## Formation energy and electron–phonon coupling constant for a set of crystals that contain molybdenum

The formation energy and electron–phonon coupling constant listed here for 9 crystals that contain molybdenum are calculated values (r2SCAN, the unnamed code).

```
crystal,structure,formation energy (eV/atom),electron–phonon coupling λ
Ta2WMoC4,Pmm2,-0.255,1.41
HfMoCO,P3m1,-1.072,1.09
Zr3MoSi2,Fmm2,-0.674,0.43
Mo2BAs,P-6m2,-0.169,0.42
Pd5Mo,P-62m,-0.051,0.39
AlCuWMo,F-43m,0.155,0.36
Nb4MoCN4,P3m1,-0.974,0.32
TaWMo2P4,Pmm2,-0.700,0.31
TaMo5,P4/mmm,-0.093,0.30
```

Ta2WMoC4 has the largest electron–phonon coupling constant in the table (1.41), and TaMo5 has the smallest electron–phonon coupling constant (0.30). A plot of formation energy against electron–phonon coupling constant for these crystals would show scatter rather than a trend. The 3 crystals that contain carbon have a mean electron–phonon coupling constant of 0.94, the others one of 0.37.